## Tin-doped crystals: distance to the site's neighbours, substitution energy and change in volume per atom

What follows is a table of 9 tin-doped crystals, each given with its distance to the site's neighbours, substitution energy and change in volume per atom. None of these figures was measured: they come from calculations with PBE+D3, carried out in CP2K.

```
crystal     crystal structure                      defect  mean distance to neighbours (Å)  substitution energy (eV)  change in volume (%)
KNa3Al2In2              P-4m2  Sn-doped, cell of 32 atoms                           3.2351                     0.138                  0.16
InBP2                   P-4m2  Sn-doped, cell of 32 atoms                           2.5173                     1.097                 −0.01
Ga3Sb2As                I-4m2  Sn-doped, cell of 30 atoms                           2.6662                     0.894                  1.29
AlInSbP                   R3m  Sn-doped, cell of 28 atoms                           2.7191                     0.555                  1.64
Li4GaAu2Pb                R3m  Sn-doped, cell of 32 atoms                           2.9621                    −0.419                 −1.08
CaAlSi                  P-6m2  Sn-doped, cell of 24 atoms                           2.5697                     0.418                  2.57
GaInS2                    R3m  Sn-doped, cell of 28 atoms                           2.7212                     1.501                  2.89
Al2AsP                    R3m  Sn-doped, cell of 28 atoms                           2.6521                     1.981                  2.27
Bi4Se3                   R-3m  Sn-doped, cell of 28 atoms                           3.0235                    −0.210                 −0.46
```

Read row by row, the table suggests that the substitution energy mostly follows the change in volume per atom upward. The trend fails for Sn-doped CaAlSi against Sn-doped InBP2: Sn-doped CaAlSi leads in change in volume per atom (2.57 % against −0.01 %), but its substitution energy is lower (0.418 eV against 1.097 eV). Of all the entries, Sn-doped GaInS2 shows the largest change in volume per atom and Sn-doped Li4GaAu2Pb the smallest: 2.89 % against −1.08 %.

The defects considered here are neutral, and their energies refer to atoms exchanged with the pure elements.